For 7 films with (110) faces, we collect here the band gap, electron affinity and ionisation energy as calculated with PBEsol using the unnamed code.

| crystal | crystal structure | film | band gap (eV) | electron affinity (eV) | ionisation energy (eV) |
|---|---|---|---|---|---|
| C(110) | diamond | 8.8 Å, H-capped | 2.130 | 1.0 | 3.11 |
| LiH(110) | rock salt | 9.8 Å | 2.697 | 1.4 | 4.14 |
| LaH3(110) | Fm-3m | 5.8 Å | 0.897 | 1.6 | 2.54 |
| Ge3Sn(110) | C2/m | 4.0 Å, H-capped | 2.165 | 3.2 | 5.39 |
| Cd2Ge2As3P(110) | – | 8 Å, P at the surface | 0.641 | 4.5 | 5.13 |
| V2Mn2O7(110) | C2/m | 5.0 Å | 0.942 | 4.9 | 5.83 |
| TaAgS3(110) | Cmcm | 6.5 Å | 0.363 | 5.1 | 5.43 |

The largest band gap in the table belongs to LiH(110) (2.697 eV), and the smallest to TaAgS3(110) (0.363 eV). Looking down the table, the crystals with a larger electron affinity mostly show a smaller band gap. Still, there are departures from the trend, such as LiH(110) and C(110). Here LiH(110) has the larger electron affinity, at 1.4 eV against 1.0 eV, while its band gap is larger, at 2.697 eV against 2.130 eV.